Here are 11 crystals of space group P4/mmm, and for each one we've got the Fermi velocity, mean nearest-neighbour distance and density of states near the Fermi level, computed with r2SCAN using VASP 6.6.1.

| crystal | mean Fermi velocity (×10⁵ m/s) | mean nearest-neighbour distance (Å) | DOS within 0.2 eV of the Fermi level (states/eV per atom) |
|---|---|---|---|
| TiTaMo2 | 4.57 | 2.7622 | 1.2 |
| NbCo2Ru | 3.50 | 2.6175 | 0.9 |
| MgCuPI | 4.29 | 2.7279 | 0.6 |
| NbVC2 | 5.10 | 2.1739 | 0.5 |
| WSi2 | 3.52 | 2.4188 | 0.5 |
| ZrMoC2 | 6.51 | 2.2455 | 0.4 |
| NbWC2 | 8.18 | 2.2107 | 0.4 |
| YInP2 | 5.35 | 2.7965 | 0.3 |
| ZnNiAg2 | 6.68 | 2.7381 | 0.3 |
| Al2CuRh | 7.40 | 2.5707 | 0.3 |
| Al2Cu | 10.88 | 2.4906 | 0.3 |

There's no obvious trend connecting mean nearest-neighbour distance with Fermi velocity in these data. YInP2 has the largest mean nearest-neighbour distance here, 2.7965 Å. At the other end is NbVC2, with 2.1739 Å.